Here I collect 11 crystals of space group P4/mmm together with their density, elastic constant C12, elastic constant C13 and Debye temperature. All values come from my own SevenNet-l3i5 calculations in SevenNet.

| crystal | density (g/cm³) | C12 (GPa) | C13 (GPa) | elastic Debye temperature (K) |
|---|---|---|---|---|
| Sc2ZnAl | 4.00 | 61.1 | 77.7 | 313.97 |
| Ca2ZnCdSe4 | 4.87 | 34.5 | 32.8 | 267.12 |
| FeSi2 | 4.94 | 160.2 | 159.7 | 509.65 |
| ZrVB2 | 5.37 | 185.3 | 3.5 | 623.65 |
| BaCaW2S6 | 5.53 | 80.5 | 66.8 | 248.52 |
| Zn4Te2SeS | 6.10 | 43.2 | 42.1 | 242.11 |
| ScVNi2 | 6.27 | 137.7 | 153.1 | 351.06 |
| Cd4Te2SeS | 6.60 | 44.9 | 39.8 | 213.35 |
| BaTaAsO2 | 7.87 | 142.7 | 36.0 | 367.42 |
| NaEuTl2 | 8.11 | 19.8 | 17.9 | 111.68 |
| Hg4Te2SeS | 9.18 | 39.4 | 40.5 | 137.76 |

Of the crystals in the table, ZrVB2 has the highest Debye temperature (623.65 K) and NaEuTl2 the lowest (111.68 K). If I compare two crystals from the table, the one with the higher elastic constant C12 more often than not has the higher Debye temperature. Compare Cd4Te2SeS and Ca2ZnCdSe4. The elastic constant C12 is 44.9 GPa for Cd4Te2SeS and 34.5 GPa for Ca2ZnCdSe4, the Debye temperature 213.35 K and 267.12 K. Here the crystal with the higher elastic constant C12 has the lower Debye temperature, contrary to the trend. Going down the group in the series Zn4Te2SeS 242.11 K, Cd4Te2SeS 213.35 K, Hg4Te2SeS 137.76 K, the Debye temperature falls at every step.